For 12 sheets that contain tellurium, the interlayer binding energy, mean nearest-neighbour distance and layer spacing were computed with rev-vdW-DF2 in VASP 6.6.1. The table shows them.

```
crystal                             form  binding energy of the two layers (J/m²)  mean nearest-neighbour distance (Å)  layer spacing (Å)
PbSb2Te4            parallel, Te over Sb                                   0.3058                                3.099             14.348
SnSb2Te4   parallel, Te over a deeper Te                                   0.3566                                3.078             13.865
GeBi2Te4   parallel, Te over a deeper Te                                   0.3350                                3.035             14.046
GeSb2Te4   parallel, Te over a deeper Te                                   0.3530                                2.986             13.898
CdSiTe2Se        turned 180°, Te over Te                                   0.2306                                2.779             10.921
HfTeSe           turned 180°, Se over Hf                                   0.3153                                2.741              6.562
MoTe2         parallel, Te over a hollow                                   0.3567                                2.730              7.044
PtTe             turned 180°, Te over Pt                                   0.5390                                2.620              7.044
WTeSe             turned 180°, Te over W                                   0.3774                                2.615              6.802
CoTe2               parallel, Te over Co                                   0.5375                                2.538              5.964
WTeS               turned 180°, S over W                                   0.3856                                2.534              6.634
Ga2TeSe    turned 180°, Te over a hollow                                   0.2508                                2.522              8.157
```

As a tendency, a larger mean nearest-neighbour distance goes with a larger layer spacing. Compare HfTeSe with Ga2TeSe: mean nearest-neighbour distance 2.741 Å against 2.522 Å, layer spacing 6.562 Å against 8.157 Å. The mean nearest-neighbour distance of HfTeSe is larger, and still its layer spacing is smaller. Of the crystals in the table, PbSb2Te4 has the largest mean nearest-neighbour distance, 3.099 Å, and Ga2TeSe the smallest mean nearest-neighbour distance, 2.522 Å.